Mean nearest-neighbour distance, density, formation energy and minimum direct gap calculated for crystals that contain magnesium

The following table gives mean nearest-neighbour distance, density, formation energy and minimum direct gap for 7 crystals that contain magnesium. The values were obtained with WC, as implemented in ABINIT.

```json
[
  {"crystal": "MgZn2O3 (P-3m1)", "mean nearest-neighbour distance (Å)": 2.1173, "density (g/cm³)": 5.866, "formation energy (eV/atom)": -1.835, "minimum direct gap (eV)": 1.95},
  {"crystal": "MgAgF3 (cubic perovskite)", "mean nearest-neighbour distance (Å)": 2.1211, "density (g/cm³)": 5.224, "formation energy (eV/atom)": -2.429, "minimum direct gap (eV)": 2.55},
  {"crystal": "KMgF3 (cubic perovskite)", "mean nearest-neighbour distance (Å)": 2.1648, "density (g/cm³)": 3.128, "formation energy (eV/atom)": -3.288, "minimum direct gap (eV)": 7.44},
  {"crystal": "RbMgF3 (cubic perovskite)", "mean nearest-neighbour distance (Å)": 2.2032, "density (g/cm³)": 4.109, "formation energy (eV/atom)": -3.258, "minimum direct gap (eV)": 7.28},
  {"crystal": "CsMgF3 (cubic perovskite)", "mean nearest-neighbour distance (Å)": 2.2677, "density (g/cm³)": 4.841, "formation energy (eV/atom)": -3.201, "minimum direct gap (eV)": 6.86},
  {"crystal": "Ca2MgO3 (P-3m1)", "mean nearest-neighbour distance (Å)": 2.2770, "density (g/cm³)": 3.482, "formation energy (eV/atom)": -2.902, "minimum direct gap (eV)": 4.41},
  {"crystal": "Ba2MgO3 (P-3m1)", "mean nearest-neighbour distance (Å)": 2.5173, "density (g/cm³)": 5.720, "formation energy (eV/atom)": -2.360, "minimum direct gap (eV)": 2.29}
]
```

- Sorting the table by minimum direct gap gives the opposite order to sorting it by formation energy, without exception.
- Of the crystals listed, MgZn2O3 has the highest formation energy (-1.835 eV/atom) and KMgF3 the lowest (-3.288 eV/atom).
- Of the crystals in the table, 3 contain oxygen. Their mean formation energy is -2.366 eV/atom, while the others average -3.044 eV/atom.